# Formation energies of crystals that contain nitrogen: calculated values

This table holds calculated formation energies for 9 crystals that contain nitrogen. The calculations used RPA@r2SCAN and were run in VASP. I took the structures from an earlier relaxation with r2SCAN. The mean atomic mass is fixed by the formula of each crystal, so it is not an output of the calculations.

```
crystal          formation energy (eV/atom)  mean atomic mass (u)
TaNbN2 (Pmm2)                       -1.2515                    75
AlN (wurtzite)                      -1.6142                    20
InSiCN (P3m1)                       -0.1473                    42
Zn2InN (R-3m)                        0.1447                    65
W3P2N (P-62c)                       -0.0357                   105
ZrHfN2 (P-6m2)                      -1.7741                    74
ZrCdN2 (P3m1)                       -0.8234                    58
GaN (P4_2/mnm)                      -0.5752                    42
ScIn3N4 (P-43m)                     -0.4370                    56
```

There is no clear trend linking the mean atomic mass to the formation energy in these results.